## Worked example: mean nearest-neighbour distance, effective electron mass, minimum direct gap and formation energy of crystals that contain silicon

The mean nearest-neighbour distance, effective electron mass, minimum direct gap and formation energy of 7 crystals that contain silicon appear in the table that follows. They come from calculations with r2SCAN, carried out in VASP 6.6.1.

| crystal | mean nearest-neighbour distance (Å) | electron mass (mₑ) | minimum direct gap (eV) | formation energy (eV/atom) |
|---|---|---|---|---|
| ZrHfSi2Se8 (C222) | 2.481 | 0.51 | 0.76 | -0.70 |
| ZrSiSe4 (I4_1/amd) | 2.353 | 0.27 | 1.32 | -0.89 |
| CaAu2SiS4 (I222) | 2.277 | 0.29 | 2.38 | -0.90 |
| Rb3SiH7 (P4/mbm) | 2.064 | 0.68 | 3.55 | -0.25 |
| ZrSiO4 (Pmma) | 1.723 | 0.95 | 4.68 | -3.19 |
| HfSi2GeO8 (C2) | 1.656 | 0.58 | 5.25 | -2.83 |
| Si2CO6 (C222) | 1.477 | 0.54 | 6.83 | -2.27 |

Looking down the mean nearest-neighbour distance column, the values run from 1.477 Å for Si2CO6 up to 2.481 Å for ZrHfSi2Se8. The order by mean nearest-neighbour distance and the order by minimum direct gap are mirror images of each other throughout the table.